# Overview of elastic constant C11, mean nearest-neighbour distance and maximum zone-centre phonon frequency without LO shift in crystals that contain ruthenium

The following 8 crystals that contain ruthenium were calculated with MACE-MPA-0 in MACE. The table gives their elastic constant C11, mean nearest-neighbour distance and maximum zone-centre phonon frequency without LO shift.

| crystal | C11 (GPa) | mean nearest-neighbour distance (Å) | max. phonon at Γ, no LO shift (cm⁻¹) |
|---|---|---|---|
| NiPdRu2Si2 (P-6m2) | 320.9 | 2.4245 | 384 |
| Al5RuW2 (P4/mmm) | 206.4 | 2.6779 | 329 |
| Ta3AlRu2 (P4/mmm) | 335.8 | 2.7603 | 225 |
| Ni2RuSi (Heusler) | 121.2 | 2.4893 | 213 |
| Co3NiRu4 (P4/mmm) | 200.3 | 2.5373 | 213 |
| NbRu3 (Cu3Au type) | 343.3 | 2.7725 | 158 |
| TaRu3 (Cu3Au type) | 366.8 | 2.7706 | 154 |
| VRu3 (Cu3Au type) | 361.8 | 2.6920 | 146 |

Crystals with a higher elastic constant C11 tend to have a larger mean nearest-neighbour distance as well, though not without exception. The tendency does not hold for NiPdRu2Si2 and Co3NiRu4. Although NiPdRu2Si2 has a higher elastic constant C11 (320.9 GPa against 200.3 GPa), its mean nearest-neighbour distance is smaller (2.4245 Å against 2.5373 Å). Averaged over the 3 crystals that contain nickel, the elastic constant C11 is 214.1 GPa. For the rest of the table the mean is 322.8 GPa.